**On the band gaps of crystals of space group R3m that contain selenium**

In the table that follows, 7 crystals of space group R3m that contain selenium are listed together with their band gaps. These values were not measured but calculated, with WC in SIESTA. The atomic positions and cells had been relaxed with PBEsol before the present calculations were made. The mean atomic mass was derived from the formula of each crystal rather than from the calculations.

```
crystal      mean atomic mass (u)  band gap (eV)
SnPb4TeSe4                  139.1           0.20
Tl3AsSe3                    132.1           0.31
MgCd4Te2Se3                  96.6           0.40
CrCdSe2                      80.6           0.00
Zn4CdSe5                     76.9           0.95
MgCdSeS                      61.9           1.74
ZnBe3Se2S2                   39.3           1.78
```

Of all the crystals listed, ZnBe3Se2S2 had the largest band gap and CrCdSe2 the smallest. The mean atomic mass and the band gap largely ran against each other: a higher mean atomic mass usually came with a smaller band gap. This did not hold for Tl3AsSe3 and CrCdSe2. The mean atomic mass of Tl3AsSe3 was higher (132.1 u against 80.6 u), while its band gap was larger (0.31 eV against 0.00 eV).